# Calculated ionisation energy and band gap of films with (100) faces

The table lists the ionisation energy and band gap of 13 films with (100) faces. We calculate all values with HSEsol in the unnamed code. The crystal structures come from a prior relaxation with PBE.

```
crystal          crystal structure                     film  ionisation energy (eV)  band gap (eV)
Al9SbAs2N6(100)                  –  10 Å, Sb at the surface                     5.6          1.994
SnPb4S5(100)                I4/mmm                    8.5 Å                     4.9          1.695
SiO2(100)                        –    8 Å, O at the surface                    10.0          6.444
La4Se3N2(100)                 Pnnm                   10.8 Å                     4.9          1.596
TiWO5(100)                  Pmn2_1                    7.6 Å                     8.1          3.533
KAlF4(100)                       –    7 Å, F at the surface                    10.7          8.507
Si2SO3(100)                      –    8 Å, S at the surface                     5.0          1.598
KAlBrF3(100)                     –   7 Å, Br at the surface                     7.9          5.689
KAlClF3(100)                     –   7 Å, Cl at the surface                     8.8          6.533
TaVO5(100)                  Pmn2_1                    3.8 Å                     8.1          3.710
KAlHF3(100)                      –    7 Å, H at the surface                     8.1          6.958
TiSiO4(100)                   Cmmm                    6.3 Å                     9.1          4.819
KLaHf2O6(100)                 Imm2                    5.9 Å                     6.3          4.768
```

KAlF4(100) has the largest band gap in the table (8.507 eV), and La4Se3N2(100) has the smallest band gap (1.596 eV). A higher ionisation energy mostly goes with a larger band gap in this set.

Compared with KAlHF3(100), TiSiO4(100) has a higher ionisation energy (9.1 eV against 8.1 eV), yet a smaller band gap (4.819 eV against 6.958 eV), contrary to the trend. We split the table into the 4 crystals that contain fluorine and the others. Their mean band gap is 6.922 eV and 3.351 eV, respectively.